## Comparing band gaps in crystals that contain oxygen

The table below collects the band gaps for 16 crystals that contain oxygen, computed with WC in FLEUR. Before any of these calculations, the crystal structures had been relaxed with PBEsol, which is another method. The mean atomic mass column isn't a calculated result, since it simply follows from the formula.

| crystal | structure | mean atomic mass (u) | band gap (eV) |
|---|---|---|---|
| Pr2SeO2 | P-3m1 | 79 | 0.0 |
| SrRu2PbO6 | Amm2 | 59 | 0.0 |
| La4Y2O9 | R3 | 58 | 3.9 |
| In2O3 | R-3 | 56 | 1.2 |
| Ca4Se3O | Pm-3m | 52 | 1.9 |
| KLaSn2O6 | P4/mmm | 51 | 1.5 |
| BaSrNb2O6 | Fm-3m | 51 | 0.0 |
| BaTiO3 | cubic perovskite | 47 | 1.8 |
| SrCaNb2O6 | P4/mmm | 41 | 0.0 |
| Na2ZnSnO4 | P1 | 37 | 1.4 |
| AlGaCu2O4 | P2/m | 36 | 1.4 |
| Ti2SO | Imm2 | 36 | 0.0 |
| CaZnO2 | Pmmn | 34 | 2.4 |
| TiO2 | P6_222 | 27 | 3.4 |
| GaBO3 | R-3c | 26 | 4.1 |
| Li2NiCuO4 | P2/m | 25 | 0.0 |

A pair worth pointing out is Ca4Se3O and BaSrNb2O6, whose mean atomic mass is nearly equal at 52 u and 51 u while their band gap clearly isn't, at 1.9 eV and 0.0 eV. As for mean atomic mass and band gap, I can't see a clear link between them in these numbers. Averaging the band gap over the 3 crystals that contain strontium gives 0.0 eV. Over the others it gives 1.8 eV.